Calculated Fermi velocity, maximum atomic spin moment and degree of spin polarisation near the Fermi level of crystals of the NiAs type

For 6 crystals of the NiAs type, the Fermi velocity, maximum atomic spin moment and degree of spin polarisation near the Fermi level below were calculated with PBEsol using GPAW. The crystal structures were relaxed beforehand with PBE.

| crystal | mean Fermi velocity (×10⁵ m/s) | max. spin moment of an atom (μB) | degree of spin polarisation (%) |
|---|---|---|---|
| MnPd | 4.70 | 3.697 | 46.20 |
| MnBi | 5.28 | 3.451 | 1.75 |
| FePd | 3.51 | 2.893 | 64.75 |
| CrSb | 4.59 | 2.645 | 30.27 |
| CoCu | 3.17 | 1.608 | 66.42 |
| NiPd | 2.19 | 0.854 | 78.31 |

Crystals with a higher Fermi velocity mostly have a lower degree of spin polarisation near the Fermi level. MnPd is an exception: its Fermi velocity is higher than that of CrSb (4.70 ×10⁵ m/s against 4.59 ×10⁵ m/s), yet its degree of spin polarisation near the Fermi level is higher (46.20 % against 30.27 %). The Fermi velocity is highest for MnBi and lowest for NiPd, at 5.28 ×10⁵ m/s and 2.19 ×10⁵ m/s.